The table below lists the maximum shift of a host atom, outward shift of the neighbours and maximum atomic spin moment of 7 point defects in crystals that contain arsenic, and every value in it was calculated with r2SCAN in VASP 6.6.1.

```
crystal     crystal structure                                                defect  max. shift of a host atom (Å)  mean outward shift of neighbours (Å)  max. spin moment of an atom (μB)
Al3As2P                 I-4m2                           P vacancy, cell of 29 atoms                          0.179                                 −0.16                              0.05
Al5Ga3As8                  Cm            As vacancy (site 6 of 6), cell of 31 atoms                          0.524                                 −0.18                              0.08
MgSiAs2O8                Amm2            As vacancy (site 1 of 2), cell of 23 atoms                          0.701                                 −0.12                              0.81
AlAs              zinc blende                   Al-on-As antisite, cell of 32 atoms                          0.107                                  0.11                              0.17
Al4Sb2AsP                 R3m            Sb vacancy (site 1 of 2), cell of 31 atoms                          0.424                                 −0.23                              0.08
AlGaIn2As4                R3m  As vacancy (next to 1 Ga and 3 In), cell of 31 atoms                          0.370                                 −0.17                              0.10
AlInAsP                    Pm             P vacancy (site 1 of 3), cell of 23 atoms                          0.776                                 −0.06                              0.07
```

It is worth checking whether the outward shift of the neighbours and the maximum atomic spin moment are related, but in this table there is no clear connection between them.